This table gives calculated values of longitudinal speed of sound, Poisson's ratio and density for 6 crystals that contain niobium. The calculations were done with PET-OMAD-S in UPET 0.3.1.

| crystal | longitudinal speed of sound (km/s) | Poisson's ratio | density (g/cm³) |
|---|---|---|---|
| K2TaNbO6 (Fm-3m) | 7.60 | 0.24 | 5.871 |
| Ti4NbW2MoSi8 (Amm2) | 6.18 | 0.32 | 6.936 |
| TiNb2CN2 (P3m1) | 7.97 | 0.29 | 7.341 |
| TaNb3V2C6 (C2/m) | 7.56 | 0.26 | 8.502 |
| TaNbP2 (P-6m2) | 5.26 | 0.37 | 9.001 |
| Nb2WMo2 (R-3m) | 5.28 | 0.35 | 11.497 |

Broadly speaking, where the Poisson's ratio is higher, the density is higher as well. Not every pair follows this. The density of Ti4NbW2MoSi8 (6.936 g/cm³) is lower than that of TaNb3V2C6 (8.502 g/cm³), even though Ti4NbW2MoSi8 has a higher Poisson's ratio, 0.32 against 0.26.